### Crystals of the CdI2 type: volume per atom and density

Calculated values of volume per atom and density are tabulated for 11 crystals of the CdI2 type. The method is BLYP+D3(BJ) and the program GPAW. The mean atomic mass needs no calculation beyond the formula itself.

```
crystal  volume per atom (Å³)  density (g/cm³)  mean atomic mass (u)
HfTe2                    28.7            8.353                 144.6
SnSe2                    25.6            5.993                  92.2
ZrSe2                    24.0            5.751                  83.1
SnS2                     22.1            4.585                  60.9
HfS2                     21.2            6.331                  80.9
TaSe2                    20.8            9.023                 113.0
TiSe2                    20.4            5.579                  68.6
PtSe2                    20.0            9.760                 117.7
TaS2                     18.4            7.392                  81.7
TiS2                     17.8            3.484                  37.3
PtS2                     17.3            8.288                  86.4
```

The highest density belongs to PtSe2 (9.760 g/cm³) and the lowest to TiS2 (3.484 g/cm³). Crystals with a higher mean atomic mass mostly have a higher density as well. Compare SnSe2 with TaS2: the mean atomic mass is 92.2 u and 81.7 u respectively, so SnSe2 has the higher mean atomic mass, yet its density is lower (5.993 g/cm³ against 7.392 g/cm³). Why is SnSe2 less dense than TaS2 when its atoms are heavier? They take up more room, 25.6 Å³ per atom compared with 18.4 Å³.